Here we have 10 point defects in crystals that contain indium, and the table gives their change in volume per atom and distance to the site's neighbours as we calculate them with MACE-MPA-0 in MACE.

```json
[
  {"crystal": "AlGaIn2O6", "crystal structure": "P-6m2", "defect": "4.17% P", "change in volume (%)": 3.431, "mean distance to neighbours (Å)": 2.1349},
  {"crystal": "Ga3InO6", "crystal structure": "R3", "defect": "Mg-doped, cell of 40 atoms", "change in volume (%)": 0.591, "mean distance to neighbours (Å)": 2.1191},
  {"crystal": "Sc4In3N7", "crystal structure": "R-3m", "defect": "8.33% Ti", "change in volume (%)": -0.859, "mean distance to neighbours (Å)": 2.2114},
  {"crystal": "InB2N3", "crystal structure": "P3m1", "defect": "Ge-doped, cell of 48 atoms", "change in volume (%)": -0.705, "mean distance to neighbours (Å)": 2.0529},
  {"crystal": "Sc3Al2InN6", "crystal structure": "P3m1", "defect": "Pb-doped, cell of 36 atoms", "change in volume (%)": 2.123, "mean distance to neighbours (Å)": 2.2799},
  {"crystal": "AlGaIn2Sb4", "crystal structure": "Pmm2", "defect": "Sn-doped, cell of 32 atoms", "change in volume (%)": 0.195, "mean distance to neighbours (Å)": 2.7529},
  {"crystal": "ThInNi", "crystal structure": "P-62m", "defect": "16.7% Pt", "change in volume (%)": 1.499, "mean distance to neighbours (Å)": 3.0191},
  {"crystal": "InGaZnO4", "crystal structure": "R3m", "defect": "Ge-doped, cell of 28 atoms", "change in volume (%)": 0.312, "mean distance to neighbours (Å)": 1.8916},
  {"crystal": "Na2In3AgS6", "crystal structure": "C2/m", "defect": "Sb-doped, cell of 36 atoms", "change in volume (%)": 2.609, "mean distance to neighbours (Å)": 2.9199},
  {"crystal": "In7Sb2As5", "crystal structure": "C2/m", "defect": "Sn-doped, cell of 28 atoms", "change in volume (%)": 0.180, "mean distance to neighbours (Å)": 3.0442}
]
```

AlGaIn2O6 with 4.17% P has the largest change in volume per atom in the table, 3.431 %, and Sc4In3N7 with 8.33% Ti has the smallest, -0.859 %. Knowing the change in volume per atom of a crystal here tells us little about its distance to the site's neighbours. Averaging the change in volume per atom over the 3 crystals that contain aluminium gives 1.916 %. Over the remaining crystals it gives 0.518 %.